### Shear modulus, Poisson's ratio and volume per atom, crystals that contain bismuth

Shear modulus, Poisson's ratio and volume per atom of 13 crystals that contain bismuth, from PBEsol calculations in VASP.

| crystal | shear modulus (GPa) | Poisson's ratio | volume per atom (Å³) |
|---|---|---|---|
| Cs3Bi (Fm-3m) | 5 | 0.2915 | 48.6 |
| Bi2Cl5F (I4/mmm) | 16 | 0.3250 | 35.4 |
| K2AuBi (Cmcm) | 8 | 0.3037 | 34.3 |
| SrMg2Bi2 (P-3m1) | 24 | 0.2342 | 31.3 |
| Tl2BiSbSe4 (C2/m) | 23 | 0.2719 | 28.1 |
| CaAuBi (half-Heusler) | 29 | 0.2931 | 26.8 |
| PtBiSe (P2_13) | 36 | 0.3497 | 22.3 |
| Nb6BiSb (Pm-3) | 82 | 0.3034 | 18.3 |
| CoBi (NiAs type) | 60 | 0.2908 | 18.0 |
| AuPd2Bi (Heusler) | 26 | 0.4161 | 17.7 |
| PbBiO3 (cubic perovskite) | 49 | 0.3283 | 16.1 |
| BiPO4 (I4_1/a) | 33 | 0.3967 | 11.7 |
| B6Bi (R-3m) | 122 | 0.1849 | 10.6 |

Volume per atom is largest for Cs3Bi (48.6 Å³) and smallest for B6Bi (10.6 Å³). Mostly, a crystal with a larger volume per atom has a lower shear modulus. For Nb6BiSb the volume per atom is larger than for BiPO4 (18.3 Å³, 11.7 Å³), but the shear modulus is higher (82 GPa, 33 GPa).